### Crystals of space group I4mm that contain carbon and their calculated lattice parameter c, density of states near the Fermi level, formation energy and mean nearest-neighbour distance

Calculated values of lattice parameter c, density of states near the Fermi level, formation energy and mean nearest-neighbour distance are given below for 6 crystals of space group I4mm that contain carbon. All were obtained with LDA using GPAW.

```
crystal     c (Å)  DOS within 0.2 eV of the Fermi level (states/eV per atom)  formation energy (eV/atom)  mean nearest-neighbour distance (Å)
HfTaNbC3  13.3826                                                       0.31                     −0.7942                                 2.21
TaNbMoC3  13.1559                                                       0.38                     −0.4343                                 2.17
TaNbWC3   13.1139                                                       0.38                     −0.4042                                 2.17
TiTaNbC3  13.0912                                                       0.32                     −0.7952                                 2.15
TaNbVC3   12.9931                                                       0.41                     −0.5793                                 2.11
TaNbCrC3  12.8905                                                       0.52                     −0.3472                                 2.08
```

Where the formation energy is higher, the density of states near the Fermi level is, as a rule, higher too. Against this trend, the density of states near the Fermi level of TaNbWC3 (0.38 states/eV per atom) is lower than that of TaNbVC3 (0.41 states/eV per atom), even though the formation energy of TaNbWC3 (−0.4042 eV/atom) is higher than that of TaNbVC3 (−0.5793 eV/atom). Among the crystals listed, TaNbCrC3 has the highest formation energy, at −0.3472 eV/atom, and TiTaNbC3 the lowest, at −0.7952 eV/atom.